Values of degree of spin polarisation near the Fermi level and net spin moment per atom calculated for crystals of space group P4/mmm

The 10 crystals of space group P4/mmm in the table were treated with PBEsol in the unnamed plane-wave code, and their degree of spin polarisation near the Fermi level and net spin moment per atom are given as calculated.

```
crystal,degree of spin polarisation (%),net moment per atom (μB)
Sr2AlFeO6,22,0.3
Co3BN3,3,0.2
ZrCrCN,44,0.5
BaCaRu2O6,6,0.3
Ni8PC,38,0.2
Fe5Pd4Pt,53,1.6
Ba2TiRuO6,8,0.0
CoNi6Pt,71,0.8
ZrNbV2N4,18,0.1
Ba2MnFeO6,50,0.7
```

Ordered by net spin moment per atom, the crystals fall roughly into the same order of degree of spin polarisation near the Fermi level. The trend does not hold for Co3BN3 relative to Ba2TiRuO6. The net spin moment per atom is larger for Co3BN3 (0.2 μB) than for Ba2TiRuO6 (0.0 μB), while the degree of spin polarisation near the Fermi level is lower for Co3BN3 (3 %) than for Ba2TiRuO6 (8 %). Of the crystals listed, 3 contain iron. Their net spin moment per atom averages 0.9 μB, that of the others 0.3 μB. Among these crystals, the net spin moment per atom is largest for Fe5Pd4Pt (1.6 μB) and smallest for Ba2TiRuO6 (0.0 μB).